The table below covers 19 crystals that contain indium and gives the electronic permittivity, mean nearest-neighbour distance and band gap of each. r2SCAN calculations in the unnamed plane-wave code supply every value.

```json
[
  {"crystal": "ScInN2 (P4/mmm)", "electronic relative permittivity": 8.9, "mean nearest-neighbour distance (Å)": 2.2849, "band gap (eV)": 1.0},
  {"crystal": "Y2Sc3AlIn2N8 (Pmm2)", "electronic relative permittivity": 8.2, "mean nearest-neighbour distance (Å)": 2.2467, "band gap (eV)": 1.3},
  {"crystal": "InTlTeS4 (I-4)", "electronic relative permittivity": 8.0, "mean nearest-neighbour distance (Å)": 2.5406, "band gap (eV)": 1.3},
  {"crystal": "Y2ScInN4 (Cm)", "electronic relative permittivity": 8.2, "mean nearest-neighbour distance (Å)": 2.3117, "band gap (eV)": 1.4},
  {"crystal": "GaIn2Ag3S6 (C2/m)", "electronic relative permittivity": 6.7, "mean nearest-neighbour distance (Å)": 2.4046, "band gap (eV)": 1.4},
  {"crystal": "Y2Sc3In3N8 (Pmm2)", "electronic relative permittivity": 8.5, "mean nearest-neighbour distance (Å)": 2.2931, "band gap (eV)": 1.5},
  {"crystal": "In4Se5S (P1)", "electronic relative permittivity": 6.4, "mean nearest-neighbour distance (Å)": 2.5576, "band gap (eV)": 1.6},
  {"crystal": "Sc2AlIn3N6 (Cm)", "electronic relative permittivity": 6.2, "mean nearest-neighbour distance (Å)": 2.0195, "band gap (eV)": 1.6},
  {"crystal": "ScInN2 (R3m)", "electronic relative permittivity": 6.4, "mean nearest-neighbour distance (Å)": 2.1125, "band gap (eV)": 1.6},
  {"crystal": "Y2Sc2In3N7 (Imm2)", "electronic relative permittivity": 8.5, "mean nearest-neighbour distance (Å)": 2.3050, "band gap (eV)": 1.6},
  {"crystal": "Al2In2AsP3 (Pmm2)", "electronic relative permittivity": 8.7, "mean nearest-neighbour distance (Å)": 2.4396, "band gap (eV)": 1.7},
  {"crystal": "Sc3GaIn2N6 (R3)", "electronic relative permittivity": 6.3, "mean nearest-neighbour distance (Å)": 2.0471, "band gap (eV)": 2.0},
  {"crystal": "GaIn3O6 (R3)", "electronic relative permittivity": 4.4, "mean nearest-neighbour distance (Å)": 2.0453, "band gap (eV)": 2.0},
  {"crystal": "LiInSe2 (I-42d)", "electronic relative permittivity": 5.3, "mean nearest-neighbour distance (Å)": 2.5656, "band gap (eV)": 2.1},
  {"crystal": "KIn2Cl3 (Immm)", "electronic relative permittivity": 4.0, "mean nearest-neighbour distance (Å)": 3.1437, "band gap (eV)": 2.5},
  {"crystal": "ScAl2InN4 (Pmmm)", "electronic relative permittivity": 6.6, "mean nearest-neighbour distance (Å)": 2.1593, "band gap (eV)": 2.5},
  {"crystal": "KInS2 (I4/mcm)", "electronic relative permittivity": 4.5, "mean nearest-neighbour distance (Å)": 2.7136, "band gap (eV)": 2.7},
  {"crystal": "Al3InN4 (Cm)", "electronic relative permittivity": 4.8, "mean nearest-neighbour distance (Å)": 1.9172, "band gap (eV)": 2.7},
  {"crystal": "InPS4 (I-4)", "electronic relative permittivity": 5.1, "mean nearest-neighbour distance (Å)": 2.1241, "band gap (eV)": 2.9}
]
```

The table's highest electronic permittivity belongs to ScInN2 (P4/mmm) (8.9), its lowest to KIn2Cl3 (4.0). The band gap and the electronic permittivity tend to move in opposite directions: a larger band gap usually comes with a lower electronic permittivity.

Al2In2AsP3 breaks the pattern relative to GaIn2Ag3S6. Its band gap is larger (1.7 eV against 1.4 eV), while its electronic permittivity is higher (8.7 against 6.7). A further exception involves ScAl2InN4 and Sc2AlIn3N6. ScAl2InN4 has the larger band gap (2.5 eV against 1.6 eV), but its electronic permittivity is higher (6.6 against 6.2). For the 4 crystals that contain yttrium, the electronic permittivity averages 8.3, compared with 6.2 for the rest.